This brief covers 9 point defects in crystals that contain bromine. The gap between filled and empty levels and maximum atomic spin moment in the table come from my PBE calculations in GPAW. The crystal structures were relaxed beforehand with PBEsol.

```
crystal       crystal structure                                             defect  gap between filled and empty levels (eV)  max. spin moment of an atom (μB)
Cs2Mg2I3Br3               P-6m2                         Ag-doped, cell of 30 atoms                                       0.0                              0.18
PbBrF                    P4/nmm                          S-doped, cell of 24 atoms                                       0.2                              0.39
Sb4AsTe4Br                    –  Te vacancy (site 2 of 4), sheet, cell of 19 atoms                                       0.0                              0.00
Cs2Ge2Br3Cl3                 Cm         Cl vacancy (1-fold site), cell of 29 atoms                                       0.1                              0.16
YCd2BiBr2O4                  Pm                                              25% S                                       0.2                              0.29
LiCuBr2                  Pmn2_1                                           12.5% Cd                                       0.0                              0.19
LiBr                  rock salt                         Te-doped, cell of 32 atoms                                       0.0                              0.30
LiBrO4                        –                  Se-doped, sheet, cell of 24 atoms                                       0.2                              0.14
TlBr                  rock salt                   H interstitial, cell of 33 atoms                                       0.2                              0.12
```

I find the largest maximum atomic spin moment for S-doped PbBrF (0.39 μB) and the smallest for the Te vacancy in Sb4AsTe4Br (0.00 μB). In this table, the gap between filled and empty levels and the maximum atomic spin moment show no clear relation.